The table below lists the formation energy and mean nearest-neighbour distance of 16 crystals of space group Pmn2_1, as calculated with PET-OMat-S in UPET.

| crystal | formation energy (eV/atom) | mean nearest-neighbour distance (Å) |
|---|---|---|
| TiCu2Mo | 0.15 | 2.593 |
| Ru2B3C | 0.03 | 1.876 |
| CoCu2AuP2 | −0.06 | 2.289 |
| TaNiSiGe | −0.18 | 2.429 |
| TiNiGePb | −0.21 | 2.626 |
| Al2CoCu | −0.32 | 2.483 |
| MnFeB2 | −0.45 | 1.977 |
| CoNiSi | −0.49 | 2.311 |
| MnCu2SiS4 | −0.52 | 2.222 |
| TiPtSi2 | −0.58 | 2.569 |
| HfPtSi2 | −0.62 | 2.591 |
| Sr2Ca2GeSn | −0.64 | 3.205 |
| ZrPtSi2 | −0.71 | 2.588 |
| MgCu2SiS4 | −0.71 | 2.229 |
| Ti2PdPtSi2 | −0.92 | 2.492 |
| ZrTiN | −1.28 | 2.159 |

For the crystals listed here, the formation energy cannot be predicted from the mean nearest-neighbour distance in any clear way. Of the crystals listed, TiCu2Mo has the highest formation energy (0.15 eV/atom), while ZrTiN has the lowest formation energy (−1.28 eV/atom). If TiCu2Mo is compared with TiPtSi2, the values of mean nearest-neighbour distance, 2.593 Å and 2.569 Å, are seen to be close, while those of formation energy, 0.15 eV/atom and −0.58 eV/atom, are not. If one element is taken down its group as in TiPtSi2 −0.58 eV/atom, ZrPtSi2 −0.71 eV/atom, HfPtSi2 −0.62 eV/atom, the formation energy is found to go up and down rather than in a single direction.